Calculated with PBEsol+D3(BJ) in the unnamed code: density and volume per atom of 13 crystals of three elements. The formula alone gives the mean atomic mass. It is not an output of the calculations.

| crystal | structure | density (g/cm³) | mean atomic mass (u) | volume per atom (Å³) |
|---|---|---|---|---|
| NaHF2 | R-3m | 2.21 | 15.5 | 11.6 |
| KMgF3 | cubic perovskite | 3.23 | 24.1 | 12.4 |
| GeCN2 | R-3m | 3.42 | 28.2 | 13.7 |
| CaTiO3 | Pnma | 4.18 | 27.2 | 10.8 |
| Ga4SeS3 | P3m1 | 4.49 | 56.8 | 21.0 |
| Ti2HC | R-3m | 4.82 | 27.2 | 9.4 |
| CsPbBr3 | cubic perovskite | 4.92 | 116.0 | 39.1 |
| MgZn2O3 | P-3m1 | 6.00 | 33.8 | 9.4 |
| BaTiO3 | R3m | 6.26 | 46.6 | 12.4 |
| BaTiO3 | P1 | 6.27 | 46.6 | 12.3 |
| BaZrO3 | cubic perovskite | 6.40 | 55.3 | 14.4 |
| KTaO3 | cubic perovskite | 7.14 | 53.6 | 12.5 |
| CePd2P2 | I4/mmm | 8.73 | 83.0 | 15.8 |

- 8.73 g/cm³ for CePd2P2 is the highest density listed. The lowest is 2.21 g/cm³, for NaHF2.
- The table shows a tendency: a higher mean atomic mass goes mostly with a higher density.
- CsPbBr3 and KTaO3 go against this. CsPbBr3 has the higher mean atomic mass (116.0 u against 53.6 u), yet its density is lower: 4.92 g/cm³ against 7.14 g/cm³.
- Volume per atom decides it. For CsPbBr3 it is 39.1 Å³, for KTaO3 only 12.5 Å³. Because density is mean atomic mass over volume per atom, CsPbBr3 ends up less dense than KTaO3 in spite of its heavier atoms.